The table below lists the bulk modulus, Debye temperature, longitudinal speed of sound and density of 9 crystals that contain tellurium, all calculated with PET-MAD-S 1.6 in UPET 0.3.1.

```
crystal              bulk modulus (GPa)  elastic Debye temperature (K)  longitudinal speed of sound (km/s)  density (g/cm³)
Sc2GeTe (R-3m)                    62.36                          352.0                                4.96            5.163
Mg3PbTe2Se2 (R3m)                 51.09                          259.8                                4.02            5.641
Ir3TeSe5 (Cm)                     92.47                          265.3                                3.97            9.869
Re3MoTe4S4 (R3m)                  69.96                          237.3                                3.70            8.300
ZnSnTe2 (P4/mmm)                  46.96                          223.1                                3.57            6.535
Li3TlTe2Se (P4/mmm)               29.82                          194.8                                3.28            4.610
Sn5PbTe6 (C2/m)                   37.94                          182.5                                3.15            6.564
In2TeS (Cm)                       24.62                          183.9                                2.89            5.561
Cs2TeICl5 (I4mm)                  11.01                          129.1                                2.28            3.632
```

- Crystals with a higher Debye temperature mostly also have a higher longitudinal speed of sound.
- Ir3TeSe5 and Mg3PbTe2Se2 depart from this pattern. The Debye temperature is higher for Ir3TeSe5 (265.3 K) than for Mg3PbTe2Se2 (259.8 K), yet the longitudinal speed of sound of Ir3TeSe5, at 3.97 km/s, is lower than the 4.02 km/s found for Mg3PbTe2Se2.
- Looking at the Debye temperature, the two ends are Sc2GeTe (352.0 K) and Cs2TeICl5 (129.1 K).